# Minimum direct gap, volume per atom and effective electron mass calculated for crystals of three elements

Calculated values of minimum direct gap, volume per atom and effective electron mass are given below for 13 crystals of three elements. All were obtained with PBE+D4 using CP2K 2026.2.

```
crystal,minimum direct gap (eV),volume per atom (Å³),electron mass (mₑ)
Li2CO3 (C2/c),5.1,10.0,2.1
SbPO4 (P2_1/m),4.1,13.6,1.2
AlPO4 (P6_3mc),5.6,17.9,0.6
LuPO4 (P6_222),5.5,13.8,0.5
LiAlO2 (R-3m),6.5,8.0,0.5
LuGaO3 (Cm),2.6,16.0,0.4
NaBiO2 (C2/c),0.9,15.4,0.4
B4PN3 (Imm2),1.4,10.4,0.3
Mg2PCl (P-6m2),0.9,23.1,0.3
B3PN2 (Amm2),0.7,10.9,0.2
Ga4AsP3 (P-43m),1.3,20.8,0.2
Al2SbAs (P3m1),0.3,26.0,0.1
Cu2AuI3 (P3m1),0.5,29.1,0.1
```

The largest minimum direct gap in the table is found for LiAlO2 (6.5 eV), the smallest for Al2SbAs (0.3 eV). Where the effective electron mass is larger, the minimum direct gap is, as a rule, larger too. This tendency is not followed by Li2CO3 and LiAlO2. Although Li2CO3 has the larger effective electron mass (2.1 mₑ against 0.5 mₑ), its minimum direct gap is smaller (5.1 eV against 6.5 eV). When the 7 crystals that contain oxygen are taken separately, their mean minimum direct gap is 4.3 eV, against 0.8 eV for all others.